The following table collects degrees of spin polarisation near the Fermi level for 8 crystals that contain iron. These are calculated values, obtained with MS2 using VASP. Before these calculations, the structures had been relaxed with another method, PBEsol. We should keep in mind that the mean atomic mass is taken from the formula. It is not a calculated result.

```
crystal          structure  mean atomic mass (u)  degree of spin polarisation (%)
LuFe2B2C            I4/mmm                 53.38                            52.77
Fe2TeO                R-3m                 63.82                            52.60
Fe5Co4Pt            P4/mmm                 71.00                            50.35
Fe5Co4Pd            P4/mmm                 62.14                            48.30
FeCoB2              Pmn2_1                 34.10                            37.96
CaFeO3    cubic perovskite                 28.78                            34.32
Fe6CoPt             P4/mmm                 73.64                            29.23
FeCoNi2               Pmm2                 58.04                            26.51
```

Among the crystals in the table, LuFe2B2C has the highest degree of spin polarisation near the Fermi level (52.77 %), and FeCoNi2 has the lowest degree of spin polarisation near the Fermi level (26.51 %). No clear connection between the degree of spin polarisation near the Fermi level and the mean atomic mass can be seen among the crystals listed.